Calculated maximum atomic spin moment and formation energy for crystals that contain germanium

This table covers 10 crystals that contain germanium. Their maximum atomic spin moment and formation energy come from PBEsol calculations run in Quantum ESPRESSO. Unlike the other columns, the mean atomic mass follows directly from the formula.

| crystal | structure | mean atomic mass (u) | max. spin moment of an atom (μB) | formation energy (eV/atom) |
|---|---|---|---|---|
| CoGe | R-3m | 65.78 | 0.19 | −0.0563 |
| CoPd2IrGe2 | P4/nmm | 101.54 | 0.27 | −0.2733 |
| V2SiGe | Pmc2_1 | 50.65 | 0.45 | −0.2904 |
| VGeO4 | P-42_1m | 31.26 | 0.78 | −2.0698 |
| CoPd4PtSiGe2 | Pm | 94.78 | 1.01 | −0.4531 |
| In2Fe9GeC3 | P-3m1 | 56.06 | 1.14 | −0.0049 |
| Fe2SiGe3 | Fmm2 | 59.61 | 1.25 | −0.1976 |
| Co8GeN | P-42m | 55.81 | 1.32 | 0.3206 |
| CoPd4PtGe3 | Pm | 99.73 | 1.40 | −0.3958 |
| Fe6GeAs | R-3m | 60.33 | 2.61 | −0.1049 |

Sorting by the formation energy leaves the maximum atomic spin moment without a clear pattern. Of all entries, Fe6GeAs reaches the largest maximum atomic spin moment (2.61 μB) and CoGe the smallest (0.19 μB).